### A survey of change in volume per atom and distance to the site's neighbours in arsenic-doped crystals that contain selenium

The table below lists the calculated change in volume per atom and distance to the site's neighbours of 9 arsenic-doped crystals that contain selenium, obtained with PBEsol in the unnamed plane-wave code.

\begin{tabular}{lrrrr}
\hline
crystal & crystal structure & defect & change in volume (\%) & mean distance to neighbours (Å) \\
\hline
BaScCuSe3 & Cmcm & As-doped, cell of 36 atoms & 0.0 & 2.36 \\
Cd4Se3S & Cm & As-doped, cell of 32 atoms & -0.2 & 2.59 \\
Al4CdP4Se & R3m & As-doped, cell of 40 atoms & -0.1 & 2.53 \\
Pb2TeSe & R-3m & As-doped, cell of 28 atoms & -1.2 & 2.97 \\
Pb3SeS2 & P-1 & As-doped, cell of 36 atoms & -0.4 & 2.94 \\
CdHg2Se2S & Cmc2\_1 & As-doped, cell of 36 atoms & 0.4 & 2.56 \\
Sn2Pb5Se3S4 & C2 & As-doped, cell of 28 atoms & 0.0 & 2.91 \\
SnPb4Se5 & R-3m & As-doped, cell of 40 atoms & -0.7 & 2.96 \\
ScInSe2 & R3m & As-doped, cell of 52 atoms & -0.4 & 2.73 \\
\hline
\end{tabular}

At one end of the range sits As-doped Pb2TeSe, with a distance to the site's neighbours of 2.97 Å. At the other end is As-doped BaScCuSe3, with 2.36 Å. The change in volume per atom and the distance to the site's neighbours tend to run counter to each other, with a larger change in volume per atom generally accompanied by a smaller distance to the site's neighbours. As-doped Sn2Pb5Se3S4 does not fit this tendency: its change in volume per atom is larger than that of As-doped Cd4Se3S (0.0 % against −0.2 %), yet its distance to the site's neighbours is larger (2.91 Å against 2.59 Å).